Calculated values of Poisson's ratio, mean nearest-neighbour distance and elastic constant C33 are given below for 11 crystals that contain aluminium. All were obtained with MACE-MPA-0 in MACE.

```
crystal    structure  Poisson's ratio  mean nearest-neighbour distance (Å)  C33 (GPa)
Al2Fe3Mo3       R-3m           0.3844                                 2.52     329.96
Ta2Al5Ru      P4/mmm           0.3464                                 2.69     278.01
AlIn2As3       I-4m2           0.3202                                 2.59      72.02
LaAl2GaO6         R3           0.3073                                 1.97     312.94
AlGaSbP          R3m           0.3028                                 2.46     119.82
Al2PN            R3m           0.2975                                 2.03     262.09
Ta2Al3Pt        R-3m           0.2934                                 2.64     365.89
AlInO3      P6_3/mmc           0.2896                                 1.95     300.38
Mn2ZnAl       P4/mmm           0.2667                                 2.61     174.69
Al8C4S3O         R3m           0.2659                                 1.99     118.93
YSc2AlN4      P4/mmm           0.2243                                 2.12     394.10
```

No consistent tendency linking the Poisson's ratio to the elastic constant C33 is observed in the table. For LaAl2GaO6 (0.3073) and AlGaSbP (0.3028), the Poisson's ratio is nearly the same, whereas the elastic constant C33 is 312.94 GPa for the former and 119.82 GPa for the latter.

These results do not show that every crystal listed can be made. Some of them exist only on paper.